Work function and mean nearest-neighbour distance of films that contain silicon

PBEsol calculations performed in GPAW provide the work function and mean nearest-neighbour distance of the 15 films that contain silicon collected here.

```
crystal         crystal structure                    film  work function (eV)  mean nearest-neighbour distance (Å)
YAgSi(10-10)                P-62m                  12.0 Å                2.97                                 2.73
Ba3Al2Si2(100)               Immm                  10.6 Å                2.99                                 2.90
ScHfSi(11-20)            P6_3/mmc                   9.3 Å                3.27                                 2.80
TiVSi2(100)                  Immm                   3.4 Å                3.75                                 2.50
Zr2SiGe(100)               Pmn2_1                   3.8 Å                3.94                                 2.60
SiGe2C(100)                Pmn2_1                   6.2 Å                4.44                                 2.02
Re2SiGe(100)                 P2_1                   9.6 Å                4.54                                 2.46
HfNiSi4(11-20)               R-3m                   7.3 Å                4.57                                 2.34
NiPdSi2(001)               P2_1/m                  11.7 Å                4.60                                 2.31
CoCuSi4(11-20)               R-3m                   3.9 Å                4.61                                 2.31
MoSiC2(11-20)              P6_3mc                   7.7 Å                4.68                                 1.89
WSiC2(11-20)               P6_3mc                   7.7 Å                4.74                                 1.90
TiMoSi(001)                     –  7 Å, Mo at the surface                4.78                                 2.55
NiIrSi4(11-20)               R-3m                   3.9 Å                4.78                                 2.30
SnGeSiC(11-20)                R3m                   5.6 Å                4.84                                 2.05
```

With 4.84 eV, SnGeSiC(11-20) has the largest work function of all entries, whereas the work function of YAgSi(10-10), 2.97 eV, is the smallest. A larger mean nearest-neighbour distance is, for most entries, accompanied by a smaller work function. One exception concerns TiMoSi(001) and SiGe2C(100). The mean nearest-neighbour distance is larger for TiMoSi(001) (2.55 Å) than for SiGe2C(100) (2.02 Å), whereas the work function is larger for TiMoSi(001) (4.78 eV) than for SiGe2C(100) (4.44 eV).